Calculated mean nearest-neighbour distance and work function of films with (110) faces that contain aluminium

The data set covers 8 films with (110) faces that contain aluminium. For each of them the table gives the mean nearest-neighbour distance and work function, calculated with PBEsol in Quantum ESPRESSO.

```
crystal            crystal structure                     film  mean nearest-neighbour distance (Å)  work function (eV)
Al(110)                          fcc                    5.7 Å                               2.7745                 4.2
La5Al3In2Ge5(110)                  –   8 Å, In at the surface                               2.7006                 3.7
Al3Cu(110)                    P4/mmm                    3.9 Å                               2.6084                 4.5
Al3CuRu(110)                    I4mm                    4.4 Å                               2.5576                 4.6
AlCu(110)                          –  14 Å, Al at the surface                               2.5565                 4.5
Al2NiCu(110)                  P4/mmm                    8.2 Å                               2.4619                 4.8
AlCoCuW(110)                    P4mm                    7.9 Å                               2.4406                 4.6
AlIn4N5(110)                    C2/m                    9.1 Å                               2.1005                 4.7
```

On the whole, a larger work function goes with a smaller mean nearest-neighbour distance in this table. This does not hold for Al(110) and La5Al3In2Ge5(110): Al(110) has the larger work function of the two, 4.2 eV against 3.7 eV, and still the larger mean nearest-neighbour distance, 2.7745 Å against 2.7006 Å. The mean nearest-neighbour distance ranges from 2.1005 Å for AlIn4N5(110) up to 2.7745 Å for Al(110).